This table covers 16 germanium-doped crystals and gives maximum atomic spin moment and gap between filled and empty levels for each. The values come from PBE calculations run in VASP.

```
crystal    crystal structure                                                                defect  max. spin moment of an atom (μB)  gap between filled and empty levels (eV)
BSb                        –                                     Ge-doped, sheet, cell of 32 atoms                              0.10                                     0.057
BP                         –                                     Ge-doped, sheet, cell of 32 atoms                              0.10                                     0.054
KSbO3                    R-3                                            Ge-doped, cell of 40 atoms                              0.13                                     0.000
GaPO4                    I-4                                            Ge-doped, cell of 30 atoms                              0.17                                     0.000
Al5GaN6                   R3                                            Ge-doped, cell of 48 atoms                              0.19                                     0.000
AlN                 wurtzite  Ge-doped, −1.5% biaxial strain in the (0001) plane, cell of 36 atoms                              0.20                                     0.000
Hf3Si3N8                  R3                                            Ge-doped, cell of 28 atoms                              0.21                                     0.162
LiP5                  Pna2_1                                            Ge-doped, cell of 24 atoms                              0.27                                     0.099
Al2GaInO6                 R3                                            Ge-doped, cell of 40 atoms                              0.27                                     0.000
ScInO3                   R32                                            Ge-doped, cell of 40 atoms                              0.28                                     0.000
ScAl2BiO6                 R3                                            Ge-doped, cell of 40 atoms                              0.29                                     0.305
KAs4ClO6              P6/mmm                                            Ge-doped, cell of 36 atoms                              0.31                                     0.661
NaMgBO3                 C2/c                                            Ge-doped, cell of 36 atoms                              0.31                                     0.668
AlBO3                   R-3c                                            Ge-doped, cell of 40 atoms                              0.37                                     0.533
CaAlF5                  C2/c                                            Ge-doped, cell of 28 atoms                              0.40                                     0.157
CaMn2O4                 Fddd                                            Ge-doped, cell of 28 atoms                              4.35                                     0.488
```

Sort the rows by maximum atomic spin moment, and the gap between filled and empty levels mostly rises along with it. Ge-doped AlN and Ge-doped BSb go against this. Ge-doped AlN has the larger maximum atomic spin moment (0.20 μB against 0.10 μB) but the smaller gap between filled and empty levels (0.000 eV against 0.057 eV). Compare also Ge-doped Al5GaN6 and Ge-doped BP. Ge-doped Al5GaN6 has the larger maximum atomic spin moment: 0.19 μB, while Ge-doped BP has 0.10 μB. Its gap between filled and empty levels is nevertheless smaller: 0.000 eV, while Ge-doped BP has 0.054 eV.